### Table of maximum zone-centre phonon frequency without LO shift and mean nearest-neighbour distance for crystals that contain titanium

The table lists maximum zone-centre phonon frequency without LO shift and mean nearest-neighbour distance for 10 crystals that contain titanium. All values were calculated with MACE-MPA-0 in MACE 0.3.16.

\begin{tabular}{lrrr}
\hline
crystal & structure & max. phonon at Γ, no LO shift (cm⁻¹) & mean nearest-neighbour distance (Å) \\
\hline
Sc6TiTe2 & P-62m & 184.60 & 2.921 \\
Ti2GaCu & I4/mmm & 259.32 & 2.766 \\
Ti3Mo & Fm-3m & 235.83 & 2.763 \\
Zr2TiNbSi4 & Pmm2 & 348.97 & 2.631 \\
TiCo2Pd & P4mm & 223.81 & 2.535 \\
TiNbCN & P4/mmm & 530.73 & 2.168 \\
NaLiTi2O4 & C2/m & 558.32 & 2.091 \\
LaSc2TiO6 & I-42m & 797.61 & 2.086 \\
KTi2TaO6 & P4mm & 835.26 & 2.003 \\
HfTiGe2O6 & I4mm & 826.14 & 1.980 \\
\hline
\end{tabular}

The maximum zone-centre phonon frequency without LO shift and the mean nearest-neighbour distance mostly move in opposite directions. Where the maximum zone-centre phonon frequency without LO shift is higher, the mean nearest-neighbour distance is usually smaller. Ti2GaCu and TiCo2Pd are an example of an exception. Although the maximum zone-centre phonon frequency without LO shift of Ti2GaCu is higher, at 259.32 cm⁻¹ against 223.81 cm⁻¹, its mean nearest-neighbour distance is larger, at 2.766 Å against 2.535 Å. The mean nearest-neighbour distance is largest for Sc6TiTe2 (2.921 Å) and smallest for HfTiGe2O6 (1.980 Å).